This table gives the density, Debye temperature and bulk modulus of 10 crystals of four elements, as obtained from rigid-ion Morse calculations carried out in LAMMPS.

```
crystal,structure,density (g/cm³),elastic Debye temperature (K),bulk modulus (GPa)
Ni4SiGeO8,F-43m,5.60,647.85,191.5
Sr2ZrTiO6,P4/m,5.18,602.46,161.7
Ba4TiSn3O12,Im-3m,6.93,501.72,156.2
Ba3Zr2SnO9,Cmmm,6.53,529.75,170.7
Zn2GeSnO6,C2/m,6.04,531.85,155.5
Ba4SrZr5O15,Cmmm,6.02,559.00,180.5
Mg2ZrTiO6,P4/mmm,3.72,710.57,176.3
Ba2SrTi3O9,P-3m1,5.72,563.59,164.4
BaSrTiO4,I4mm,5.47,408.58,106.7
Ca3TiCoO6,R-3c,4.00,542.13,113.2
```

- In most cases, a higher Debye temperature goes together with a higher bulk modulus.
- A comparison of Sr2ZrTiO6 with Ba3Zr2SnO9 runs against this tendency: Sr2ZrTiO6 has a higher Debye temperature (602.46 K against 529.75 K), and yet its bulk modulus, 161.7 GPa, is lower than the 170.7 GPa of Ba3Zr2SnO9.
- The bulk modulus is highest for Ni4SiGeO8 (191.5 GPa) and lowest for BaSrTiO4 (106.7 GPa).